### Current results on Drude plasma energy and density of states near the Fermi level for crystals that contain hafnium

I have now computed Drude plasma energy and density of states near the Fermi level for 6 crystals that contain hafnium with LDA, running SIESTA 5.4.2, and the results are collected in the following table. The starting point was a set of structures relaxed earlier with PBEsol.

```
crystal  structure  Drude plasma energy (eV)  DOS within 0.2 eV of the Fermi level (states/eV per atom)
HfWSi         P3m1                       3.6                                                      0.477
HfBr2     fluorite                       3.1                                                      1.495
HfWC          P3m1                       1.6                                                      0.376
HfH2        I4/mmm                       4.0                                                      0.167
HfCl2     fluorite                       3.1                                                      1.268
HfF2        I4/mmm                       4.4                                                      0.554
```

HfBr2 comes out with the highest density of states near the Fermi level in the table, 1.495 states/eV per atom, while the lowest density of states near the Fermi level, 0.167 states/eV per atom, belongs to HfH2. As far as these results go, there is no clear link between density of states near the Fermi level and Drude plasma energy.